The table lists the mean nearest-neighbour distance and formation energy of 7 crystals that contain ruthenium, calculated with SCAN+rVV10 in VASP 6.6.1. Unlike the other columns, the mean atomic mass is fixed by the formula and was not calculated.

| crystal | structure | mean nearest-neighbour distance (Å) | mean atomic mass (u) | formation energy (eV/atom) |
|---|---|---|---|---|
| Rh2Ru | Immm | 2.640 | 102.3 | 0.013 |
| Ta3Ru | Fm-3m | 2.762 | 161.0 | −0.275 |
| Al2Ru | antifluorite | 2.504 | 51.7 | −0.445 |
| Ti5Ru3 | P4/mmm | 2.634 | 67.8 | −0.710 |
| IrRuO4 | Cmmm | 1.942 | 59.5 | −1.144 |
| RuO2 | rutile | 1.928 | 44.4 | −1.295 |
| RuWO4 | Cmmm | 1.954 | 58.2 | −1.734 |

On the whole, the mean nearest-neighbour distance tends to be larger where the formation energy is higher. Compare Rh2Ru and Ta3Ru: the formation energy is higher for Rh2Ru (0.013 eV/atom as opposed to −0.275 eV/atom), yet the mean nearest-neighbour distance of Rh2Ru is smaller, at 2.640 Å against 2.762 Å.